Density of states near the Fermi level, maximum atomic spin moment, density and mean nearest-neighbour distance of 7 crystals of space group P4/mbm, from PBE calculations in VASP 6.6.1.

```
crystal   DOS within 0.2 eV of the Fermi level (states/eV per atom)  max. spin moment of an atom (μB)  density (g/cm³)  mean nearest-neighbour distance (Å)
GdB2C2                                                         0.22                              6.74              6.4                                1.765
Zr2FeB2                                                        0.36                              0.49              6.8                                2.223
Zr2InCo2                                                       0.92                              0.00              8.1                                2.673
Gd2AgGe2                                                       0.50                              6.83              8.4                                2.784
Zr2InNi2                                                       0.66                              0.00              7.9                                2.670
Gd2MgGe2                                                       0.34                              6.81              6.9                                2.797
Lu2InNi2                                                       0.63                              0.00             10.1                                2.707
```

Crystals with a higher density of states near the Fermi level mostly have a smaller maximum atomic spin moment. An exception is Gd2AgGe2: its density of states near the Fermi level is higher than that of GdB2C2 (0.50 states/eV per atom against 0.22 states/eV per atom), yet its maximum atomic spin moment is larger (6.83 μB against 6.74 μB). Crystals that contain gadolinium (3 of them) average 6.79 μB in maximum atomic spin moment, against 0.12 μB for the others.